This table holds mean nearest-neighbour distance, formation energy and band gap for 9 crystals of space group Pm that contain selenium. The values come from PBEsol calculations run in VASP. The mean atomic mass is fixed by the chemical formula rather than computed.

```json
[
  {"crystal": "GaAgTeSe", "mean atomic mass (u)": 96.0, "mean nearest-neighbour distance (Å)": 2.653, "formation energy (eV/atom)": -0.179, "band gap (eV)": 0.0},
  {"crystal": "Ge3SnSe2S2", "mean atomic mass (u)": 69.8, "mean nearest-neighbour distance (Å)": 2.596, "formation energy (eV/atom)": -0.280, "band gap (eV)": 0.0},
  {"crystal": "PdPt7Se8", "mean atomic mass (u)": 131.5, "mean nearest-neighbour distance (Å)": 2.430, "formation energy (eV/atom)": -0.286, "band gap (eV)": 0.0},
  {"crystal": "Cd4Te3Se", "mean atomic mass (u)": 113.9, "mean nearest-neighbour distance (Å)": 2.726, "formation energy (eV/atom)": -0.412, "band gap (eV)": 0.4},
  {"crystal": "Cd5Te3SeS", "mean atomic mass (u)": 105.6, "mean nearest-neighbour distance (Å)": 2.671, "formation energy (eV/atom)": -0.430, "band gap (eV)": 0.2},
  {"crystal": "Zn2Cd2Hg2Se3S3", "mean atomic mass (u)": 90.8, "mean nearest-neighbour distance (Å)": 2.471, "formation energy (eV/atom)": -0.470, "band gap (eV)": 0.1},
  {"crystal": "Ga4SeS3", "mean atomic mass (u)": 56.8, "mean nearest-neighbour distance (Å)": 2.338, "formation energy (eV/atom)": -0.557, "band gap (eV)": 1.7},
  {"crystal": "Al2GaInSe5S", "mean atomic mass (u)": 66.5, "mean nearest-neighbour distance (Å)": 2.384, "formation energy (eV/atom)": -0.643, "band gap (eV)": 0.7},
  {"crystal": "ZnBe3SeO3", "mean atomic mass (u)": 27.4, "mean nearest-neighbour distance (Å)": 1.731, "formation energy (eV/atom)": -1.836, "band gap (eV)": 0.3}
]
```

For the 3 crystals that contain gallium, the mean band gap is 0.8 eV. For all other crystals it is 0.2 eV. The band gap and the formation energy tend to move in opposite directions: a larger band gap usually comes with a lower formation energy. An exception appears with Cd4Te3Se (band gap 0.4 eV, formation energy -0.412 eV/atom) and Zn2Cd2Hg2Se3S3 (band gap 0.1 eV, formation energy -0.470 eV/atom): the crystal with the larger band gap, Cd4Te3Se, has the higher formation energy. Likewise, Ga4SeS3 has a larger band gap than ZnBe3SeO3 (1.7 eV and 0.3 eV), but the formation energy of Ga4SeS3 is higher, at -0.557 eV/atom for Ga4SeS3 against -1.836 eV/atom for ZnBe3SeO3. Not all of the crystals listed here are necessarily possible to make, and calculations of this kind cannot tell. Some exist only on paper.